Nitrogen-doped crystals: calculated change in volume per atom, substitution energy and distance to the site's neighbours

Below are calculated values of the change in volume per atom, substitution energy and distance to the site's neighbours for 7 nitrogen-doped crystals, obtained with PET-OMat-S+D3(BJ) in UPET.

| crystal | crystal structure | defect | change in volume (%) | substitution energy (eV) | mean distance to neighbours (Å) |
|---|---|---|---|---|---|
| SiC | wurtzite | N-doped, cell of 36 atoms | -0.77 | -1.4 | 1.900 |
| Ga4TeSe2S | P3m1 | N-doped, cell of 32 atoms | -2.98 | 2.2 | 1.959 |
| Mo2TeSe3 | P3m1 | N-doped, −1.5% biaxial strain in the (0001) plane, cell of 24 atoms | -0.45 | 1.4 | 1.993 |
| HfS2 | CdI2 type | N-doped, cell of 27 atoms | -0.87 | 1.3 | 2.048 |
| BiSb3Te5Se | R3m | N-doped, cell of 40 atoms | -2.26 | 2.3 | 2.168 |
| GaInSbP | P3m1 | N-doped, cell of 32 atoms | -3.13 | 1.0 | 2.215 |
| InAs | zinc blende | N-doped, cell of 32 atoms | -3.63 | 1.0 | 2.241 |

The largest distance to the site's neighbours in the table belongs to N-doped InAs, at 2.241 Å, while N-doped SiC has the smallest, at 1.900 Å. There is a general tendency for the distance to the site's neighbours to be smaller where the change in volume per atom is larger. A counterexample is N-doped HfS2, whose change in volume per atom (-0.87 %) is larger than that of N-doped Ga4TeSe2S (-2.98 %) but whose distance to the site's neighbours (2.048 Å) is larger than the value for N-doped Ga4TeSe2S (1.959 Å). All defects are taken as neutral, with energies referred to atoms exchanged with the pure elements.